The following table holds the mean nearest-neighbour distance, ionisation energy, band gap and surface energy of 6 films with (100) faces. All values come from calculations with PBE in GPAW 26.7.0.

| crystal | crystal structure | film | mean nearest-neighbour distance (Å) | ionisation energy (eV) | band gap (eV) | surface energy (J/m²) |
|---|---|---|---|---|---|---|
| Ga3Sb2As(100) | Imm2 | 6.4 Å | 2.56 | 4.75 | 0.211 | 0.5 |
| HfSiSe(100) | P4/nmm | 7.1 Å | 2.61 | 4.90 | 0.230 | 1.6 |
| GaInSbAs(100) | Pmm2 | 15.3 Å | 2.63 | 4.55 | 0.303 | 0.4 |
| Al5AsP4(100) | I-4 | 4.4 Å | 2.31 | 5.48 | 0.832 | 1.1 |
| CdHgS2(100) | Pmn2_1 | 12.7 Å | 2.53 | 5.84 | 1.066 | 0.2 |
| ZrTiO4(100) | I-4m2 | 5.9 Å | 1.91 | 6.63 | 2.602 | 0.7 |

The largest value of the band gap belongs to ZrTiO4(100) (2.602 eV) and the smallest to Ga3Sb2As(100) (0.211 eV). The band gap and the ionisation energy tend to move together: where the band gap is larger, the ionisation energy is usually higher too. A case that does not fit is the comparison of GaInSbAs(100) (band gap 0.303 eV, ionisation energy 4.55 eV) with Ga3Sb2As(100) (band gap 0.211 eV, ionisation energy 4.75 eV), where the larger band gap is accompanied by a lower ionisation energy. Grouping the 3 crystals that contain arsenic gives a mean band gap of 0.449 eV. Outside this group the mean is 1.299 eV.